**Band gap, electron affinity and ionisation energy for a set of films with (010) faces**

We report the band gap, electron affinity and ionisation energy of 11 films with (010) faces. The values were obtained from LDA calculations in CP2K. Before these calculations, the structures were relaxed with PBE, which is a different method.

| crystal | crystal structure | film | band gap (eV) | electron affinity (eV) | ionisation energy (eV) |
|---|---|---|---|---|---|
| Al3Ga3Bi2SbAs3(010) | Cm | 19.2 Å | 0.30 | 4.188 | 4.5 |
| Ga3As2P(010) | Imm2 | 6.0 Å | 0.40 | 4.857 | 5.3 |
| Si3Ge5C2(010) | Cm | 3.7 Å | 0.68 | 4.361 | 5.0 |
| Sc3Al2N5(010) | Immm | 6.6 Å | 0.69 | 3.633 | 4.3 |
| Mg3Zn4Cd2O9(010) | – | 15 Å, Cd at the surface | 0.80 | 4.971 | 5.8 |
| CdSn2Te2Se(010) | P2_1/m | 4.4 Å | 0.81 | 4.399 | 5.2 |
| Ge5Te3SeS(010) | Cm | 8.2 Å | 0.87 | 4.213 | 5.1 |
| Cs2Rb2Se3S3(010) | Cm | 11.9 Å | 0.88 | 3.566 | 4.4 |
| GaCuSeS(010) | Cc | 11.7 Å | 0.89 | 4.455 | 5.3 |
| TiSiO4(010) | Cmmm | 12.7 Å | 0.97 | 7.156 | 8.1 |
| SiGe(010) | Cm | 6.0 Å, H-capped | 1.46 | 3.130 | 4.6 |

Crystals with a larger electron affinity tend to have a higher ionisation energy as well. Sc3Al2N5(010) and SiGe(010) run against this tendency. Sc3Al2N5(010) has the larger electron affinity of the two (3.633 eV against 3.130 eV), yet its ionisation energy is lower (4.3 eV against 4.6 eV). The ionisation energy is highest for TiSiO4(010) and lowest for Sc3Al2N5(010). A mean ionisation energy of 5.9 eV is found for the 3 crystals that contain silicon, while the other crystals average 5.0 eV.